Computed density of states near the Fermi level and work function for films that contain aluminium

For 8 films that contain aluminium, the density of states near the Fermi level and work function given below were obtained from LDA calculations carried out in CP2K 2026.2. The calculations were performed on structures relaxed beforehand with r2SCAN.

| crystal | crystal structure | film | DOS within 0.2 eV of the Fermi level (states/eV per atom) | work function (eV) |
|---|---|---|---|---|
| Al2GaInTe3Se(010) | Immm | 11.7 Å | 0.422 | 4.48 |
| MgAlB4(100) | Immm | 6.1 Å | 0.282 | 4.88 |
| Al3CuAg(11-20) | P3m1 | 8.4 Å | 0.325 | 4.61 |
| TiAl(101) | P4/mmm | 4.6 Å | 1.617 | 4.48 |
| AlCu(100) | C2/m | 7.6 Å | 0.426 | 4.71 |
| YAl3Ni(010) | Pnma | 4.0 Å | 0.948 | 3.90 |
| Sc3Al(0001) | P6_3/mmc | 5.0 Å | 1.822 | 3.87 |
| TiAl2(010) | Pmmn | 9.4 Å | 0.830 | 4.02 |

A larger work function is, for most entries, accompanied by a lower density of states near the Fermi level. Compared with TiAl2(010), TiAl(101) combines a larger work function (4.48 eV versus 4.02 eV) with a higher density of states near the Fermi level (1.617 states/eV per atom versus 0.830 states/eV per atom), contrary to the tendency stated above. With 1.822 states/eV per atom, Sc3Al(0001) has the highest density of states near the Fermi level of all entries, whereas the density of states near the Fermi level of MgAlB4(100), 0.282 states/eV per atom, is the lowest. For YAl3Ni(010) and Sc3Al(0001), the work function is almost the same (3.90 eV versus 3.87 eV), whereas the density of states near the Fermi level differs clearly (0.948 states/eV per atom versus 1.822 states/eV per atom).